Computed elastic constant C13 and volume per atom of crystals that contain carbon

Listed are 16 crystals that contain carbon with their elastic constant C13 and volume per atom, all calculated with PET-OMat-S as implemented in UPET 0.3.1.

```
crystal	structure	C13 (GPa)	volume per atom (Å³)
Nb2RuC	P6_3/mmc	159.0	14.13
Ta2Nb3C5	P-6m2	157.4	11.70
HfTi3WC5	R3m	156.6	10.70
TaNb2Cr3C6	P-6	142.5	10.90
Ta2NbC3	P-62c	137.8	12.32
Zr3TaC4	R-3m	134.4	12.53
TiSi2C3	I-4m2	125.8	11.44
ZrTaSiC	R3m	123.4	15.14
Mg2FeNi4RhC2	I4/mmm	96.8	11.40
Si4GeSnC4	P3m1	91.4	13.35
TiV3Al2C2	P3m1	84.7	12.48
TiGeSnC	P3m1	65.2	19.03
KAgMo2C2	P-6m2	56.4	15.53
Si11C	R3	39.7	18.33
RbTi2PC	P4mm	13.4	23.70
Cs4AuRhC4	P-3m1	6.9	30.30
```

- Nb2RuC has the highest elastic constant C13 in the table (159.0 GPa), and Cs4AuRhC4 has the lowest elastic constant C13 (6.9 GPa).
- A higher elastic constant C13 generally goes with a smaller volume per atom across these crystals.
- Compare Nb2RuC with Mg2FeNi4RhC2: the elastic constant C13 is 159.0 GPa against 96.8 GPa, while the volume per atom is 14.13 Å³ against 11.40 Å³, so the volume per atom of Nb2RuC is larger despite its higher elastic constant C13.